# Calculated minimum direct gaps of crystals that contain magnesium

Listed: 13 crystals that contain magnesium, with their minimum direct gaps from PBE0@PBE calculations in GPAW. All structures were first relaxed with LDA. The column of mean atomic mass is derived from the formula alone.

```
crystal,minimum direct gap (eV),mean atomic mass (u)
MgTe (zinc blende),4.0,75.95
MgZnSe2 (P6_3mc),3.5,61.91
MgZn2CdO4 (P4mm),4.3,41.43
MgSnO3 (R-3),5.5,38.20
Mg2ZnCdO4 (P3m1),3.2,36.30
MgZn2O3 (P3m1),3.9,33.84
MgZnO2 (P4/mmm),5.6,30.42
MgS (zinc blende),5.3,28.18
Mg3ZnO4 (P3m1),4.8,25.29
Mg2SiGeO6 (R3),7.7,24.53
Li6MgCl8 (Fm-3m),8.6,23.30
CaMgSi2O6 (C2/c),8.0,21.65
MgO (rock salt),7.6,20.15
```

Range of the minimum direct gap: from 3.2 eV for Mg2ZnCdO4 to 8.6 eV for Li6MgCl8. Mean atomic mass and minimum direct gap mostly run opposite: a higher mean atomic mass usually means a smaller minimum direct gap.

MgTe and Mg2ZnCdO4 go against this. MgTe has the higher mean atomic mass (75.95 u against 36.30 u), yet its minimum direct gap is larger: 4.0 eV against 3.2 eV. A further counterexample is MgZn2CdO4 compared with MgZn2O3. Its mean atomic mass is higher (41.43 u against 33.84 u), and its minimum direct gap is nevertheless larger (4.3 eV against 3.9 eV). Average minimum direct gap of the 6 crystals that contain zinc: 4.2 eV. Of the others: 6.7 eV.